For 18 indium-doped crystals, the substitution energy, change in volume per atom and distance to the site's neighbours given here were calculated with PET-MAD-S 1.6, using UPET.

```
crystal	crystal structure	defect	substitution energy (eV)	change in volume (%)	mean distance to neighbours (Å)
HfNi2Si2	I4/mmm	In-doped, cell of 25 atoms	2.42	3.53	2.462
AlNi	CsCl type	In-doped, cell of 32 atoms	1.50	1.99	2.572
TaGe2	P6_222	In-doped, cell of 27 atoms	0.82	1.80	2.858
AlGa2Sb2As	P2_1	In-doped, cell of 24 atoms	0.23	1.73	2.765
Si3Ge	P-4m2	In-doped, cell of 32 atoms	1.03	1.67	2.540
Al2Ga3As2P3	R3m	In-doped, cell of 30 atoms	0.41	1.58	2.576
VAl3	I4/mmm	In-doped, cell of 36 atoms	1.36	1.52	2.799
Si15Ge	Cm	In-doped, cell of 48 atoms	0.76	1.37	2.573
SiGe2C	P-4m2	In-doped, cell of 32 atoms	1.25	1.26	2.516
Pt2SiGe	Pm	In-doped, cell of 32 atoms	-0.26	1.11	2.801
ZnGeAs2	I-42d	In-doped, cell of 40 atoms	-0.18	0.95	2.596
Li2Ga4PtRh	R-3m	In-doped, +2% biaxial strain in the (0001) plane, cell of 32 atoms	0.09	0.63	2.906
Ti3AlC	Pm-3m	In-doped, cell of 35 atoms	-0.08	0.61	3.007
CdSiAs2	I-42d	In-doped, cell of 32 atoms	0.21	0.38	2.674
TiAg	P4/nmm	In-doped, cell of 32 atoms	-0.30	0.27	2.940
CdS	wurtzite	In-doped, cell of 36 atoms	0.23	0.06	2.499
SnPb3Te3Se	P4/mmm	In-doped, cell of 32 atoms	0.26	-0.73	3.182
Ni3Pb2S2	R-3m	In-doped, cell of 28 atoms	-0.34	-1.35	2.826
```

The substitution energy and the change in volume per atom tend to rise together: a higher substitution energy usually comes with a larger change in volume per atom. Not every pair follows the pattern. For In-doped SnPb3Te3Se and In-doped Pt2SiGe, the substitution energies are 0.26 eV and -0.26 eV, so In-doped SnPb3Te3Se has the higher substitution energy, yet the changes in volume per atom are -0.73 % and 1.11 %, and the change in volume per atom of In-doped SnPb3Te3Se is the smaller one. Among the 3 crystals that contain nickel, the substitution energy averages 1.19 eV, while the others average 0.39 eV. The substitution energy ranges from -0.34 eV for In-doped Ni3Pb2S2 to 2.42 eV for In-doped HfNi2Si2.